The table below lists the electron affinity, minimum direct gap and ionisation energy of 10 films that contain selenium, calculated with PBEsol in GPAW 26.7.0. For the relaxation of the structures, which was done first, r2SCAN was used.

| crystal | crystal structure | film | electron affinity (eV) | minimum direct gap (eV) | ionisation energy (eV) |
|---|---|---|---|---|---|
| MgCd5SeS5(10-10) | P31m | 18.6 Å | 4.574 | 1.6 | 6.1 |
| ZnSe(10-10) | wurtzite | 3.5 Å | 3.228 | 2.5 | 5.7 |
| Mg4Se3S(11-20) | P-6m2 | 8.9 Å | 3.404 | 2.3 | 5.7 |
| Cd4TeSeS2(010) | Cm | 10.7 Å | 4.311 | 1.4 | 5.7 |
| ZnIn2Se4(101) | I-42m | 15.3 Å | 4.747 | 0.9 | 5.6 |
| Cd2TeSe(11-20) | P3m1 | 8.9 Å | 4.085 | 1.5 | 5.6 |
| BeCd4Te3Se2(010) | Cm | 6.5 Å | 3.832 | 1.7 | 5.5 |
| Hg2SeS(11-20) | P3m1 | 10.6 Å | 4.933 | 0.6 | 5.5 |
| GeSnTeSe(11-20) | R3m | 6.3 Å | 4.059 | 1.0 | 4.8 |
| SrMgSe2(110) | P4/mmm | 11.8 Å | 3.534 | 1.1 | 4.6 |

At 2.5 eV, ZnSe(10-10) has the largest minimum direct gap in the table, and Hg2SeS(11-20), at 0.6 eV, has the smallest. There is a general tendency for the minimum direct gap to be smaller when the electron affinity is larger. The tendency does not hold for MgCd5SeS5(10-10) and GeSnTeSe(11-20): MgCd5SeS5(10-10) has the larger electron affinity of the two, 4.574 eV against 4.059 eV, but its minimum direct gap, 1.6 eV, is larger than that of GeSnTeSe(11-20), 1.0 eV.